Crystals that contain boron: mean nearest-neighbour distance, density and formation energy

The table below gives the mean nearest-neighbour distance, density and formation energy of 19 crystals that contain boron, which I calculated with MACE-MPA-0 in MACE.

```
crystal,structure,mean nearest-neighbour distance (Å),density (g/cm³),formation energy (eV/atom)
BSbO4,I-4,1.5529,4.001,-1.8119
GaB2N3,P3m1,1.5976,4.856,-0.6374
BaCu2B2O6,I4/mcm,1.6184,3.892,-2.0440
AlInB4N6,Cm,1.6401,4.618,-0.6027
Al2GaBN4,Aem2,1.7368,4.140,-0.9936
Y2ScBN4,Cm,1.7851,3.423,-1.3146
Al4InBN6,Cm,1.8094,4.146,-0.9579
AlBAsN,Pmc2_1,1.8261,4.011,-0.4452
Al4B2O,Cm,1.8468,2.350,-0.3864
ScGa4BN6,P3m1,1.8680,5.189,-0.5911
Al2FeB6,R-3m,1.9073,3.948,0.0028
CoAuB2,Amm2,1.9159,11.416,0.2725
B4PN3,Pm-3m,1.9394,3.308,1.1514
CoMo3B3,Cmcm,2.0910,8.754,-0.5100
ScBAs2,Cm,2.2230,4.890,-0.4164
Pt4B,R-3m,2.2648,18.270,-0.1619
Al3BAs4,P-43m,2.2807,3.883,-0.2365
Pt2B,P4/mmm,2.3350,16.986,-0.0601
NbReB,Fmmm,2.3918,12.925,-0.4091
```

The formation energy is highest for B4PN3 and lowest for BaCu2B2O6. Crystals with a larger mean nearest-neighbour distance mostly have a higher formation energy as well. The tendency does not hold for NbReB and CoAuB2. Although NbReB has the larger mean nearest-neighbour distance, 2.3918 Å compared with 1.9159 Å, its formation energy of -0.4091 eV/atom is lower than the 0.2725 eV/atom of CoAuB2. Another case I noted: the mean nearest-neighbour distance of CoMo3B3 is larger than that of Al4B2O (2.0910 Å and 1.8468 Å), while its formation energy, at -0.5100 eV/atom, is lower than the -0.3864 eV/atom I obtained for Al4B2O. Averaged over the 3 crystals that contain oxygen, the formation energy is -1.4141 eV/atom. For the rest it is -0.3694 eV/atom.